# Density and volume per atom of crystals that contain nitrogen

Listed below are the density and volume per atom of 12 crystals that contain nitrogen, as calculated with r2SCAN-L in VASP 6.6.1. The column for mean atomic mass comes straight from the formula of each crystal, not from the calculations.

```json
[
  {"crystal": "MgMoN2", "structure": "P6_3/mmc", "density (g/cm³)": 6.36, "mean atomic mass (u)": 37.1, "volume per atom (Å³)": 9.7},
  {"crystal": "Hf2AlN", "structure": "P6_3/mmc", "density (g/cm³)": 10.61, "mean atomic mass (u)": 99.5, "volume per atom (Å³)": 15.6},
  {"crystal": "TiMoN2", "structure": "P312", "density (g/cm³)": 7.22, "mean atomic mass (u)": 43.0, "volume per atom (Å³)": 9.9},
  {"crystal": "Y3TiN4", "structure": "Cmmm", "density (g/cm³)": 5.86, "mean atomic mass (u)": 46.3, "volume per atom (Å³)": 13.1},
  {"crystal": "Al4PN3", "structure": "P3m1", "density (g/cm³)": 3.03, "mean atomic mass (u)": 22.6, "volume per atom (Å³)": 12.4},
  {"crystal": "In3AsN2", "structure": "I-4m2", "density (g/cm³)": 6.37, "mean atomic mass (u)": 74.6, "volume per atom (Å³)": 19.4},
  {"crystal": "CuCSN", "structure": "R3m", "density (g/cm³)": 2.96, "mean atomic mass (u)": 30.4, "volume per atom (Å³)": 17.1},
  {"crystal": "Y3ZrN4", "structure": "Cmmm", "density (g/cm³)": 6.23, "mean atomic mass (u)": 51.7, "volume per atom (Å³)": 13.8},
  {"crystal": "GaSbN2", "structure": "R-3m", "density (g/cm³)": 7.31, "mean atomic mass (u)": 54.9, "volume per atom (Å³)": 12.5},
  {"crystal": "Al3AsN2", "structure": "I-4m2", "density (g/cm³)": 3.73, "mean atomic mass (u)": 30.6, "volume per atom (Å³)": 13.6},
  {"crystal": "Ga3AsN2", "structure": "I-4m2", "density (g/cm³)": 5.85, "mean atomic mass (u)": 52.0, "volume per atom (Å³)": 14.8},
  {"crystal": "TiW3N4", "structure": "P-6m2", "density (g/cm³)": 13.43, "mean atomic mass (u)": 81.9, "volume per atom (Å³)": 10.1}
]
```

At the top end of the density range stands TiW3N4 with 13.43 g/cm³. The bottom end is CuCSN with 2.96 g/cm³. Sorting by density brings out a trend: the mean atomic mass is mostly higher where the density is higher, even if not in every case. Against this tendency, MgMoN2 has a higher density than Ga3AsN2 (6.36 g/cm³ against 5.85 g/cm³) but a lower mean atomic mass (37.1 u against 52.0 u). Although the atoms of Ga3AsN2 are heavier than those of MgMoN2, Ga3AsN2 has the lower density. Its volume per atom of 14.8 Å³, compared with 9.7 Å³, explains this fully. The 3 crystals that contain titanium have a mean density of 8.84 g/cm³. For the others, the mean is 5.83 g/cm³. Along Al3AsN2 3.73 g/cm³, Ga3AsN2 5.85 g/cm³, In3AsN2 6.37 g/cm³, where one element moves down its group of the periodic table, the density goes up at every step.